Here we look at 6 crystals of space group Pmm2 that contain phosphorus. For each one, the table gives the lattice parameter a and transverse speed of sound, calculated with MACE-MPA-0 using MACE. These results don't tell us which crystals can be made in practice. Some of the crystals here exist only on paper.

<table>
<tr><th>crystal</th><th>a (Å)</th><th>transverse speed of sound (km/s)</th></tr>
<tr><td>In4SbAs2P</td><td>4.40</td><td>1.97</td></tr>
<tr><td>Ga4SbAs2P</td><td>4.08</td><td>2.56</td></tr>
<tr><td>Nb2AsP</td><td>3.36</td><td>3.65</td></tr>
<tr><td>AlGaSbP</td><td>4.09</td><td>2.83</td></tr>
<tr><td>TaNbP2</td><td>3.30</td><td>3.52</td></tr>
<tr><td>Al4SbAs2P</td><td>4.07</td><td>3.10</td></tr>
</table>

The transverse speed of sound runs from 1.97 km/s for In4SbAs2P up to 3.65 km/s for Nb2AsP. The lattice parameter a and the transverse speed of sound tend to move in opposite directions: where the lattice parameter a is larger, the transverse speed of sound is mostly lower. The trend is not followed by Nb2AsP and TaNbP2. The lattice parameter a of Nb2AsP is larger (3.36 Å, against 3.30 Å for TaNbP2), while the transverse speed of sound of Nb2AsP, at 3.65 km/s, is higher than the 3.52 km/s of TaNbP2. In the series Al4SbAs2P 3.10 km/s, Ga4SbAs2P 2.56 km/s, In4SbAs2P 1.97 km/s, one element moves down its group step by step, and the transverse speed of sound decreases with each step.